### Density of states near the Fermi level and lattice parameter a in a set of crystals of space group P4/mmm that contain rhodium

Below are 11 crystals of space group P4/mmm that contain rhodium. Their density of states near the Fermi level and lattice parameter a come from r2SCAN calculations carried out in GPAW 26.7.0.

| crystal | DOS within 0.2 eV of the Fermi level (states/eV per atom) | a (Å) |
|---|---|---|
| NbRh | 0.8 | 2.8557 |
| Al2CoRh | 0.3 | 2.9307 |
| Al2CuRh | 0.3 | 2.9785 |
| Al2PtRh | 0.4 | 3.1023 |
| TaRh6W | 0.6 | 3.8636 |
| Nb6PtRh | 0.9 | 3.8822 |
| Ta6PtRh | 0.8 | 3.9170 |
| PtRhMo6 | 0.9 | 3.9417 |
| PtRhW6 | 0.8 | 3.9606 |
| Al2RhRu | 0.3 | 4.2136 |
| Al4CuRh | 0.4 | 4.2652 |

No clear link between density of states near the Fermi level and lattice parameter a can be seen in these values.